Using the unnamed code with PBEsol, the maximum atomic spin moment, gap between filled and empty levels and change in volume per atom of 10 nitrogen-doped crystals were calculated, and they are listed in the following table.

| crystal | crystal structure | defect | max. spin moment of an atom (μB) | gap between filled and empty levels (eV) | change in volume (%) |
|---|---|---|---|---|---|
| Al2Ga2GeO8 | C2/m | N-doped, cell of 26 atoms | 0.577 | 1.02 | 0.91 |
| SrRuTeO6 | P312 | N-doped, cell of 27 atoms | 1.275 | 0.00 | 0.73 |
| Sc2AlGaO6 | Cm | N-doped, cell of 40 atoms | 0.453 | 0.51 | 0.62 |
| Ba2TiSnO6 | Amm2 | N-doped, cell of 30 atoms | 0.550 | 0.11 | 0.40 |
| ThO2 | fluorite | N-doped, cell of 24 atoms | 0.522 | 0.00 | 0.39 |
| PbO2 | Pa-3 | N-doped, cell of 48 atoms | 0.783 | 0.00 | 0.37 |
| LiNbO3 | R-3 | N-doped, cell of 40 atoms | 0.548 | 0.64 | 0.36 |
| B4C | R-3m | N-doped, cell of 60 atoms | 0.303 | 0.00 | 0.11 |
| GaCuW2O8 | P2 | N-doped, cell of 24 atoms | 0.383 | 0.00 | 0.08 |
| VTlO3 | Pbcm | N-doped, cell of 40 atoms | 0.311 | 0.36 | -0.40 |

Among these crystals, the maximum atomic spin moment is largest for N-doped SrRuTeO6 (1.275 μB) and smallest for N-doped B4C (0.303 μB). The maximum atomic spin moment and the change in volume per atom tend to rise together: a larger maximum atomic spin moment usually goes with a larger change in volume per atom. The tendency does not hold for N-doped PbO2 and N-doped Sc2AlGaO6. Although the maximum atomic spin moment of N-doped PbO2 is larger (0.783 μB against 0.453 μB), its change in volume per atom is smaller (0.37 % against 0.62 %).